### Values of density of states near the Fermi level, band gap and density for crystals that contain oxygen

Calculations with PBE, performed in SIESTA 5.4.2, provide the density of states near the Fermi level, band gap and density of the 10 crystals that contain oxygen shown below. Unlike the other columns, the mean atomic mass is derived from the formula rather than from the calculations.

```
crystal	DOS within 0.2 eV of the Fermi level (states/eV per atom)	mean atomic mass (u)	band gap (eV)	density (g/cm³)
Si2P2O (I4/mmm)	0.23	26.82	0.000	2.26
LaTiO3 (cubic perovskite)	0.42	46.95	0.000	6.28
LiO2 (Pnnm)	0.63	12.98	0.000	2.39
YO (zinc blende)	0.78	52.45	0.000	4.71
Hf2CO (R-3m)	0.26	96.25	0.000	12.82
Ca2TaBiO6 (P4/mmm)	0.09	56.61	0.000	6.16
VWO4 (Cmmm)	0.43	49.80	0.000	7.65
HfTi2N2O (I4mm)	0.47	53.04	0.000	8.28
RuPb2O4 (I4/mmm)	0.55	82.78	0.000	9.49
NbMoO4 (Cmmm)	0.57	42.14	0.000	6.04
```

In most cases, a crystal with a higher density than another also has the higher mean atomic mass of the two. Against this tendency, the mean atomic mass of LaTiO3 is lower than that of YO, 46.95 u as opposed to 52.45 u, even though LaTiO3 has the higher density of the two (6.28 g/cm³ as opposed to 4.71 g/cm³). Between the two, YO has the heavier atoms yet the lower density. The reason is the space they fill: 18.48 Å³ per atom for YO and 12.42 Å³ for LaTiO3. The comparison of VWO4 with Ca2TaBiO6 also runs against the tendency. With a density of 7.65 g/cm³, compared with 6.16 g/cm³ for Ca2TaBiO6, VWO4 has the higher density of the two, but its mean atomic mass is lower: 49.80 u against 56.61 u. Despite heavier atoms, Ca2TaBiO6 is less dense than VWO4. Its volume per atom of 15.27 Å³, compared with 10.81 Å³ for VWO4, accounts for this, since density is mean atomic mass over volume per atom. Of the crystals listed, Hf2CO has the highest density, at 12.82 g/cm³, and Si2P2O has the lowest, at 2.26 g/cm³. In most cases, PBE slightly overestimates volumes and therefore slightly underestimates densities.